### Calculated substitution energy and density of states near the Fermi level of indium-doped crystals

Listed below are the substitution energy and density of states near the Fermi level of 8 indium-doped crystals, as calculated with PBEsol in CP2K.

| crystal | crystal structure | defect | substitution energy (eV) | DOS within 0.4 eV of the Fermi level (states/eV per atom) |
|---|---|---|---|---|
| Ge2Sn | P3m1 | In-doped, cell of 24 atoms | 0.2 | 0.1 |
| WSiGe | I4mm | In-doped, cell of 27 atoms | 1.1 | 0.2 |
| AgSnSe2 | R-3m | In-doped, cell of 28 atoms | -0.1 | 0.3 |
| AuPdSn8 | C222 | In-doped, cell of 30 atoms | -0.1 | 0.4 |
| Hf2Ge | I4/mcm | In-doped, cell of 24 atoms | 1.8 | 0.5 |
| YSi2 | P6/mmm | In-doped, cell of 24 atoms | 0.6 | 0.5 |
| VMn | CsCl type | In-doped, cell of 32 atoms | 2.3 | 0.5 |
| Ba3LiN | P6_3/mmc | In-doped, cell of 30 atoms | -0.9 | 0.7 |

A clear correlation between density of states near the Fermi level and substitution energy is not found in the present data. A mean density of states near the Fermi level of 0.3 states/eV per atom is obtained for the 3 crystals that contain germanium, and one of 0.5 states/eV per atom for the rest. The highest density of states near the Fermi level in the table is found for In-doped Ba3LiN (0.7 states/eV per atom), and the lowest density of states near the Fermi level for In-doped Ge2Sn (0.1 states/eV per atom). Only neutral defects are considered, with energies referred to the pure elements as the source and sink of atoms.